Using the unnamed code at the r2SCAN level, the electron affinity and mean nearest-neighbour distance were worked out for 7 films with (11-20) faces, as the table shows.

```
crystal,crystal structure,film,electron affinity (eV),mean nearest-neighbour distance (Å)
In4AsP3(11-20),R3m,4.2 Å,3.50,2.5040
Zn3HgS4(11-20),P3m1,3.9 Å,3.57,2.2708
Ga4InP5(11-20),R3m,5.9 Å,4.85,2.3544
Ga2In2AsN3(11-20),R3m,3.5 Å,3.69,1.9646
AlInSbAs(11-20),P3m1,17.3 Å,4.16,2.5482
AmRbO2F2(11-20),R-3m,4.2 Å,3.23,2.1474
Mg2ZnCdO4(11-20),P3m1,8.3 Å,3.79,1.9530
```

Knowing the electron affinity of a crystal here said little about its mean nearest-neighbour distance. No crystal in the table exceeded the mean nearest-neighbour distance of AlInSbAs(11-20), which came to 2.5482 Å, and none fell below the 1.9530 Å of Mg2ZnCdO4(11-20).